# Maximum gap near the Fermi level and maximum atomic spin moment of hydrogen interstitials

Using GPAW 26.7.0 with HSE06@PBE, I calculated the maximum gap near the Fermi level and maximum atomic spin moment of 11 hydrogen interstitials, as listed below. The crystal structures had been relaxed with PBE before these calculations.

```
crystal	crystal structure	defect	max. gap near the Fermi level (eV)	max. spin moment of an atom (μB)
Cs3Sb2Br9	P-3m1	H interstitial, cell of 29 atoms	1.07	0.279
WO3	P4/nmm	H interstitial, cell of 33 atoms	1.70	0.261
GeC	wurtzite	H interstitial, cell of 49 atoms	1.73	0.162
BN	wurtzite	H interstitial, cell of 37 atoms	3.14	0.153
Al5GaN6	R3	H interstitial, cell of 49 atoms	3.38	0.200
K2NaCl3	P-3m1	H interstitial, cell of 25 atoms	3.61	0.236
CaWO4	I4_1/a	H interstitial, cell of 25 atoms	3.73	0.667
Li6ZnO4	P4_2/nmc	H interstitial, cell of 45 atoms	3.77	0.159
AlN	wurtzite	H interstitial, cell of 49 atoms	3.87	0.133
YTaO4	P2/c	H interstitial, cell of 25 atoms	4.49	0.422
Mg2PbS3O12	P6_3/m	H interstitial, cell of 37 atoms	4.65	0.261
```

Across these crystals, knowing the maximum atomic spin moment told little about the maximum gap near the Fermi level. In terms of maximum atomic spin moment, the H interstitial in CaWO4 was at the top with 0.667 μB and the H interstitial in AlN at the bottom with 0.133 μB. With almost equal maximum atomic spin moment, 0.162 μB for the H interstitial in GeC and 0.159 μB for the H interstitial in Li6ZnO4, the two still differed clearly in maximum gap near the Fermi level, 1.73 eV against 3.77 eV.